We calculated volume per atom and elastic constant C13 for 12 crystals of space group R3m that contain selenium with PET-OMat-S in UPET 0.3.1, and the results are collected in the table below.

| crystal | volume per atom (Å³) | C13 (GPa) |
|---|---|---|
| CdSnTeSe | 28.6 | 17.7 |
| MgSnTeSe | 27.4 | 24.6 |
| Cd2TeSe | 33.1 | 26.0 |
| InCuSe2 | 25.3 | 26.5 |
| Cd4Te2SeS | 32.0 | 26.6 |
| Zn2TeSe | 26.6 | 26.8 |
| Be3PbSe2S2 | 19.6 | 28.1 |
| CuBiSe2 | 27.5 | 33.8 |
| Zn3Cd2SeS4 | 23.1 | 37.6 |
| FeAgSeO | 16.0 | 50.8 |
| NiCuTeSe | 17.8 | 70.5 |
| CuRuTeSe | 19.0 | 79.2 |

The largest volume per atom in the table belongs to Cd2TeSe, at 33.1 Å³, and the smallest to FeAgSeO, at 16.0 Å³. Sorting by elastic constant C13 mostly sorts by volume per atom in reverse: crystals with a higher elastic constant C13 generally show a smaller volume per atom. Cd4Te2SeS and MgSnTeSe are a case where it does not hold. Cd4Te2SeS has 26.6 GPa for elastic constant C13 and MgSnTeSe has 24.6 GPa, yet the volume per atom of Cd4Te2SeS is larger, at 32.0 Å³ against 27.4 Å³. For Cd2TeSe and InCuSe2 the elastic constant C13 is almost equal (26.0 GPa vs. 26.5 GPa), whereas the volume per atom is clearly different (33.1 Å³ vs. 25.3 Å³).